## Crystals that contain oxygen and their calculated density and maximum zone-centre phonon frequency without LO shift

The table below lists the density and maximum zone-centre phonon frequency without LO shift of 10 crystals that contain oxygen, calculated with PET-OMat-S in UPET 0.3.1. The mean atomic mass requires no calculation beyond the formula itself.

<table>
<tr><th>crystal</th><th>density (g/cm³)</th><th>mean atomic mass (u)</th><th>max. phonon at Γ, no LO shift (cm⁻¹)</th></tr>
<tr><td>KGdCr2O6 (P4/mmm)</td><td>5.8</td><td>40</td><td>603.2</td></tr>
<tr><td>MgTi4NiO8 (F-43m)</td><td>4.3</td><td>29</td><td>606.5</td></tr>
<tr><td>Na2TaO3 (C2/m)</td><td>6.3</td><td>46</td><td>634.9</td></tr>
<tr><td>Ba2TiSnO6 (P4/mmm)</td><td>6.4</td><td>54</td><td>689.2</td></tr>
<tr><td>Li2TaMn3O8 (C2/m)</td><td>5.1</td><td>35</td><td>712.4</td></tr>
<tr><td>VSnO4 (Pnc2)</td><td>5.7</td><td>39</td><td>712.7</td></tr>
<tr><td>Sr2NbVO6 (P4/mmm)</td><td>5.3</td><td>42</td><td>761.8</td></tr>
<tr><td>ZrHf3O8 (C222)</td><td>7.3</td><td>63</td><td>785.0</td></tr>
<tr><td>Ta2PdO6 (P4_2/mnm)</td><td>8.4</td><td>63</td><td>845.3</td></tr>
<tr><td>CrSeO6 (Pmma)</td><td>3.0</td><td>28</td><td>1015.2</td></tr>
</table>

At the upper end of the maximum zone-centre phonon frequency without LO shift values is CrSeO6 with 1015.2 cm⁻¹. At the lower end is KGdCr2O6 with 603.2 cm⁻¹. Comparing the maximum zone-centre phonon frequency without LO shift with the mean atomic mass across the table, no consistent relation emerges.

Whether each of these crystals can be synthesised is not something these calculations reveal, and some of them exist only on paper.